Calculations with SevenNet at the SevenNet-0+D3(BJ) level supply the mean nearest-neighbour distance, shear modulus and density of the 10 crystals that contain copper assembled in the table.

```
crystal            mean nearest-neighbour distance (Å)  shear modulus (GPa)  density (g/cm³)
GaCuO2 (Pna2_1)                                  1.888                   25              5.8
AlGaCu2O4 (P-3m1)                                1.888                   57              5.7
ScGa2Cu3O6 (C2/m)                                1.895                   41              5.6
AlInCu2O4 (Imm2)                                 1.898                   43              5.8
Nb4Cu2O11 (C2/m)                                 1.899                   14              4.7
ScInCu2O4 (C2/m)                                 1.919                   30              5.5
TaCuO3 (R-3c)                                    1.993                   60              8.7
CuBSeS (P-4)                                     2.063                   31              5.1
BaSrCuO3 (Imm2)                                  2.166                   46              5.9
In2CuAgS4 (Ama2)                                 2.348                   11              4.9
```

The shear modulus spans the range from 11 GPa for In2CuAgS4 to 60 GPa for TaCuO3. The data suggest that the shear modulus is generally higher in crystals whose density is higher. One departure from the trend concerns GaCuO2 and ScGa2Cu3O6. Although the density of GaCuO2 is higher, at 5.8 g/cm³ compared with 5.6 g/cm³, its shear modulus is lower, 25 GPa against 41 GPa. A similar density does not guarantee a similar shear modulus: GaCuO2 and BaSrCuO3, with 5.8 g/cm³ and 5.9 g/cm³, have shear moduli of 25 GPa and 46 GPa.